Table of densities of states near the Fermi level for crystals of space group Immm

We calculate the densities of states near the Fermi level of 6 crystals of space group Immm with PW91 in GPAW, and the table below gives the results. All structures have already been relaxed with PBEsol, and we use them as they are. The formula alone gives the mean atomic mass, so this column is not a calculated result.

```
crystal,DOS within 0.2 eV of the Fermi level (states/eV per atom),mean atomic mass (u)
Mg2CuO3,0.114,27
Ca2CuO3,0.117,32
Al3Cu2,0.348,42
Sr2CuO3,0.117,48
Cd2CuO3,0.140,56
Ta3NiC4,0.404,81
```

Mg2CuO3 gives the lowest density of states near the Fermi level we find in this table, 0.114 states/eV per atom, while Ta3NiC4 gives the highest density of states near the Fermi level, 0.404 states/eV per atom. We see density of states near the Fermi level and mean atomic mass move together in most rows: a crystal with a higher density of states near the Fermi level usually has a higher mean atomic mass. Al3Cu2 and Sr2CuO3 go against this tendency. The density of states near the Fermi level of Al3Cu2 is higher (0.348 states/eV per atom against 0.117 states/eV per atom), yet its mean atomic mass is lower (42 u against 48 u).